## Silver vacancies in crystals that contain silver: outward shift of the neighbours, maximum shift of a host atom and defect formation energy

We ran PBE calculations in Quantum ESPRESSO for 6 silver vacancies in crystals that contain silver. The table shows the resulting outward shift of the neighbours, maximum shift of a host atom and defect formation energy.

```
crystal	crystal structure	defect	mean outward shift of neighbours (Å)	max. shift of a host atom (Å)	defect formation energy (eV)
AgBr	rock salt	Ag vacancy, cell of 31 atoms	0.11	0.106	0.3
InAgO2	R-3m	Ag vacancy, cell of 27 atoms	0.04	0.054	1.4
CaAg	Cmcm	Ag vacancy, cell of 23 atoms	0.00	0.063	0.1
LiTa2AgO6	R3	Ag vacancy, cell of 39 atoms	-0.01	0.112	0.3
Sr2AgAuP2	P-6m2	Ag vacancy, cell of 23 atoms	-0.02	0.132	0.5
AgAuTe4	P2/c	Ag vacancy, cell of 23 atoms	-0.07	0.205	0.7
```

The largest outward shift of the neighbours in the table belongs to the Ag vacancy in AgBr, at 0.11 Å. The smallest belongs to the Ag vacancy in AgAuTe4, at -0.07 Å. The outward shift of the neighbours and the maximum shift of a host atom tend to move in opposite directions. The Ag vacancy in AgBr breaks the pattern when set beside the Ag vacancy in InAgO2. Its outward shift of the neighbours is larger (0.11 Å against 0.04 Å). Its maximum shift of a host atom, however, is larger (0.106 Å against 0.054 Å).

No charged defects are considered. Each energy is for atoms exchanged with the pure elements.